Below you'll find change in volume per atom, maximum gap near the Fermi level and distance to the site's neighbours of 9 germanium-doped crystals, as calculated with r2SCAN+D3(BJ) in the unnamed plane-wave code.

| crystal | crystal structure | defect | change in volume (%) | max. gap near the Fermi level (eV) | mean distance to neighbours (Å) |
|---|---|---|---|---|---|
| MoS2 | P6_3/mmc | Ge-doped, cell of 24 atoms | -0.881 | 0.229 | 2.61 |
| ZnSnP2 | P-4m2 | Ge-doped, cell of 32 atoms | 0.653 | 0.546 | 2.50 |
| ZnCu2SiSe4 | Pmn2_1 | Ge-doped, cell of 32 atoms | 0.757 | 0.739 | 2.38 |
| MgSe | rock salt | Ge-doped, cell of 54 atoms | 0.399 | 0.859 | 2.76 |
| GaP | R-3m | Ge-doped, cell of 52 atoms | -0.080 | 0.929 | 2.39 |
| CdCu2SiS4 | Pmn2_1 | Ge-doped, cell of 32 atoms | 0.885 | 1.325 | 2.23 |
| Al7GaP8 | Pm | Ge-doped, cell of 32 atoms | 0.925 | 1.740 | 2.43 |
| Ta2O5 | Cmmm | Ge-doped, cell of 28 atoms | 3.164 | 1.811 | 1.90 |
| SiS2 | P2_1/c | Ge-doped, cell of 36 atoms | 0.558 | 3.282 | 2.22 |

Mostly, the crystals with a larger maximum gap near the Fermi level show a smaller distance to the site's neighbours. An exception shows up with Ge-doped MgSe, whose maximum gap near the Fermi level of 0.859 eV is larger than that of Ge-doped ZnSnP2 (0.546 eV). Its distance to the site's neighbours, 2.76 Å, is nonetheless larger than the 2.50 Å of Ge-doped ZnSnP2. Of all entries, Ge-doped MgSe shows the largest distance to the site's neighbours, 2.76 Å, and Ge-doped Ta2O5 the smallest, 1.90 Å.